**Minimum direct gaps of crystals that contain hafnium**

The table lists minimum direct gaps for 11 crystals that contain hafnium, calculated with PBE in Quantum ESPRESSO 7.5. The geometries of the crystals come from an earlier relaxation with PBEsol. The mean atomic mass in the table comes from the formula of each crystal rather than from the calculations.

\begin{tabular}{lrrr}
\hline
crystal & structure & minimum direct gap (eV) & mean atomic mass (u) \\
\hline
HfZn2SiO6 & R3 & 3.564 & 43 \\
HfGeO4 & P-42\_1m & 2.636 & 53 \\
Zr2HfTiO8 & Pm & 3.674 & 45 \\
Ba3Zr2HfO9 & Cmmm & 3.528 & 61 \\
CaHf2PbO6 & P4mm & 3.594 & 70 \\
Hf3Sn3N8 & Imm2 & 1.172 & 72 \\
Mg2ZrHfO6 & Fm-3m & 0.819 & 41 \\
HfTiN2O & Cm & 1.762 & 54 \\
ZrHf2TiO8 & I-42m & 3.568 & 52 \\
ZrHfPb2O6 & P4/mmm & 2.481 & 78 \\
HfTiO4 & C2/m & 3.050 & 48 \\
\hline
\end{tabular}

Of all the entries, Zr2HfTiO8 reaches the largest minimum direct gap and Mg2ZrHfO6 the smallest, with 3.674 eV and 0.819 eV respectively. The mean atomic mass and the minimum direct gap vary largely independently of one another across the table.